### Films with (111) faces that contain chlorine: ionisation energy, surface energy and minimum direct gap

I calculated the ionisation energy, surface energy and minimum direct gap of 7 films with (111) faces that contain chlorine with r2SCAN in GPAW, and the results are in the table below.

```
crystal,crystal structure,film,ionisation energy (eV),surface energy (J/m²),minimum direct gap (eV)
Rb2TeCl6(111),Fm-3m,18.3 Å,6.29,0.072,2.9
Cs2TeCl6(111),Fm-3m,6.0 Å,6.24,0.077,3.3
Cs2SnCl6(111),Fm-3m,6.2 Å,7.14,0.083,3.5
Rb2SnCl6(111),Fm-3m,5.8 Å,7.25,0.084,3.5
Rb2PdCl6(111),Fm-3m,17.1 Å,7.02,0.101,1.6
CaCl2(111),fluorite,11.5 Å,7.70,0.200,5.7
BaCl2(111),fluorite,4.2 Å,7.34,0.221,6.0
```

Of all the crystals here, CaCl2(111) has the highest ionisation energy (7.70 eV), while Cs2TeCl6(111) has the lowest (6.24 eV). As a rule, a higher ionisation energy goes with a higher surface energy in this table, with some exceptions. Rb2TeCl6(111) and Cs2TeCl6(111) go against this. The ionisation energy of Rb2TeCl6(111) is higher (6.29 eV against 6.24 eV), but its surface energy is lower than that of Cs2TeCl6(111) (0.072 J/m² against 0.077 J/m²).